# Calculated density and mean nearest-neighbour distance of crystals that contain antimony

The following table gathers calculated values of the density and mean nearest-neighbour distance for 8 crystals that contain antimony. All of them come from SevenNet-l3i5 calculations carried out in SevenNet.

| crystal | structure | density (g/cm³) | mean nearest-neighbour distance (Å) |
|---|---|---|---|
| NbSbO4 | Pnna | 5.34 | 1.959 |
| K3SbO3 | I-43m | 3.02 | 2.294 |
| Al3BSb3As | R3m | 4.30 | 2.488 |
| In8Sb6AsP | Imm2 | 5.29 | 2.755 |
| Sb2O3 | P-3m1 | 6.87 | 2.237 |
| NbBiSb2O10 | Pm | 5.68 | 1.974 |
| Na3Sb | Pmm2 | 2.78 | 3.212 |
| Al2Ga3Sb4P | Imm2 | 4.69 | 2.593 |

The density is highest for Sb2O3 (6.87 g/cm³) and lowest for Na3Sb (2.78 g/cm³). On the whole, the mean nearest-neighbour distance is smaller in crystals whose density is higher, although not in every case. A counterexample is provided by In8Sb6AsP and K3SbO3. With a density of 5.29 g/cm³, In8Sb6AsP lies above K3SbO3 at 3.02 g/cm³, but its mean nearest-neighbour distance, at 2.755 Å, is larger than the 2.294 Å found for K3SbO3. With a density of 5.34 g/cm³ for NbSbO4 and 5.29 g/cm³ for In8Sb6AsP, the two crystals are close in this respect, but their mean nearest-neighbour distance values of 1.959 Å and 2.755 Å are clearly apart.